## The minimum direct gap, ionisation energy and electron affinity of films that contain phosphorus, calculated

Calculated values of minimum direct gap, ionisation energy and electron affinity follow for 6 films that contain phosphorus. Method: RPBE+D3. Program: VASP 6.6.1. Relaxation of the structures was done first, with PBE.

```
crystal	crystal structure	film	minimum direct gap (eV)	ionisation energy (eV)	electron affinity (eV)
Al3AsP2(11-20)	P3m1	7.9 Å	1.51	5.5	4.19
AlInAsP(11-20)	R3m	4.1 Å	2.04	5.5	3.48
AlIn2As2P(010)	Cm	4.2 Å	1.90	5.3	3.43
Li3PSe4(100)	I-42m	11.9 Å	1.52	5.3	3.77
Al3In3Sb2AsP3(10-10)	P31m	12.6 Å	1.02	4.6	3.86
K4BeAsP(11-20)	R3m	8.5 Å	0.24	2.6	2.40
```

The minimum direct gap ranges from 0.24 eV for K4BeAsP(11-20) to 2.04 eV for AlInAsP(11-20). The minimum direct gap and the ionisation energy broadly rise together in this table. One exception: AlIn2As2P(010) has a larger minimum direct gap than Al3AsP2(11-20), 1.90 eV against 1.51 eV, but a lower ionisation energy, 5.3 eV against 5.5 eV.